**Table: maximum atomic spin moment, maximum gap near the Fermi level and defect formation energy of tantalum vacancies**

Here are maximum atomic spin moment, maximum gap near the Fermi level and defect formation energy for 7 tantalum vacancies. None of these are measured. They were calculated with PBE in the unnamed plane-wave code.

\begin{tabular}{lrrrrr}
\hline
crystal & crystal structure & defect & max. spin moment of an atom (μB) & max. gap near the Fermi level (eV) & defect formation energy (eV) \\
\hline
LiTaO3 & R3c & Ta vacancy, cell of 39 atoms & 0.847 & 2.44 & 17.778 \\
Li2TaNbO6 & R3 & Ta vacancy, cell of 39 atoms & 0.849 & 2.20 & 17.395 \\
TaNbAl2O8 & Pnc2 & Ta vacancy, cell of 47 atoms & 0.764 & 1.85 & 17.312 \\
ScTaO4 & C2/c & Ta vacancy, cell of 23 atoms & 0.953 & 2.86 & 16.468 \\
Ba2TaAlO6 & P4/mmm & Ta vacancy, cell of 39 atoms & 0.459 & 2.79 & 14.583 \\
LuScTa2O8 & C2 & Ta vacancy (site 2 of 2), cell of 23 atoms & 0.982 & 3.18 & 16.588 \\
YTaO4 & P2/c & Ta vacancy, cell of 23 atoms & 1.024 & 3.08 & 17.187 \\
\hline
\end{tabular}

The maximum atomic spin moment ranges from 0.459 μB for the Ta vacancy in Ba2TaAlO6 to 1.024 μB for the Ta vacancy in YTaO4. Crystals with a larger maximum atomic spin moment mostly have a larger maximum gap near the Fermi level as well. The tendency does not hold for the Ta vacancy in Li2TaNbO6 and the Ta vacancy in Ba2TaAlO6. The maximum atomic spin moment is 0.849 μB for the Ta vacancy in Li2TaNbO6 and 0.459 μB for the Ta vacancy in Ba2TaAlO6. The maximum gap near the Fermi level is 2.20 eV for the Ta vacancy in Li2TaNbO6 and 2.79 eV for the Ta vacancy in Ba2TaAlO6, so smaller for the Ta vacancy in Li2TaNbO6. Two conventions apply. The defects are neutral, and atoms are exchanged with the pure elements.